We ran PBEsol calculations in Quantum ESPRESSO for 8 crystals that contain nickel, and the table gives their mean nearest-neighbour distance and maximum atomic spin moment.

| crystal | structure | mean nearest-neighbour distance (Å) | max. spin moment of an atom (μB) |
|---|---|---|---|
| Mn3Ni7PdPt | Pmmm | 2.4886 | 3.2 |
| Mn2NiAuSb2 | R3m | 2.5511 | 3.9 |
| CoNi | P4/mmm | 2.4269 | 1.8 |
| MnNi | P4/mmm | 2.4783 | 2.7 |
| CoNiRu | Cm | 2.4881 | 1.5 |
| CoNiPt | P3m1 | 2.4806 | 1.9 |
| In2NiO4 | I4/mmm | 1.9620 | 0.3 |
| Ni2Cu2Rh | I4/mmm | 2.4687 | 0.6 |

In most pairs, the crystal with the larger maximum atomic spin moment also has the larger mean nearest-neighbour distance. The tendency does not hold for MnNi and CoNiRu. The maximum atomic spin moment of MnNi is larger, at 2.7 μB against 1.5 μB, but its mean nearest-neighbour distance is smaller: 2.4783 Å against 2.4881 Å. Mn2NiAuSb2 tops the table in mean nearest-neighbour distance with 2.5511 Å, while In2NiO4 comes last with 1.9620 Å.